Computed density of states near the Fermi level and distance to the site's neighbours of point defects in crystals that contain germanium

The table lists the density of states near the Fermi level and distance to the site's neighbours of 8 point defects in crystals that contain germanium, all calculated with LDA in VASP.

| crystal | crystal structure | defect | DOS within 0.4 eV of the Fermi level (states/eV per atom) | mean distance to neighbours (Å) |
|---|---|---|---|---|
| Si2Ge2SnC | Imm2 | Ga-doped, cell of 30 atoms | 0.1 | 2.101 |
| Ge5Sn | P3m1 | Ga-doped, cell of 24 atoms | 0.1 | 2.413 |
| Si7Ge6C | Cm | 14.3% Ga | 0.2 | 2.417 |
| Ge | diamond | 6.25% Al | 0.2 | 2.434 |
| Si3Ge2C | I-4m2 | 25% Sb | 0.2 | 2.513 |
| Ni4Si3Ge | Pm | Pb-doped, cell of 32 atoms | 0.3 | 2.599 |
| Ti4Si3Ge | Cmmm | 25% Sc | 0.7 | 2.807 |
| BaMnGe | P4/nmm | 12.5% Ca | 0.9 | 2.977 |

The density of states near the Fermi level and the distance to the site's neighbours broadly go together: crystals whose density of states near the Fermi level is higher mostly have a larger distance to the site's neighbours. Averaged over the 3 crystals that contain carbon, the density of states near the Fermi level is 0.2 states/eV per atom, against 0.4 states/eV per atom for the others.